Each row is one of 7 crystals of space group P6/mmm that contain cadmium. The columns give lattice parameter a, elastic constant C13 and elastic constant C11. Every value was calculated with PET-OMAD-S, using UPET.

```
crystal    a (Å)  C13 (GPa)  C11 (GPa)
CdCu5     4.7971       78.9      185.7
Zn2Cd     4.3989       54.0       93.6
BaSrCd10  5.9995       32.8       72.4
CaMg10Cd  5.8902       14.3       52.4
CaLi10Cd  5.5801        9.0       23.7
NaCdC12   4.2827      −10.1      584.0
LiCdC12   4.2811      −48.6      645.2
```

The largest lattice parameter a belongs to BaSrCd10, at 5.9995 Å. The smallest belongs to LiCdC12, at 4.2811 Å. The lattice parameter a and the elastic constant C11 tend to move in opposite directions. Crystals with a larger lattice parameter a mostly have a lower elastic constant C11. Not every pair fits. For BaSrCd10, the lattice parameter a is 5.9995 Å, larger than the 5.5801 Å of CaLi10Cd. Its elastic constant C11 of 72.4 GPa is higher than the 23.7 GPa of CaLi10Cd.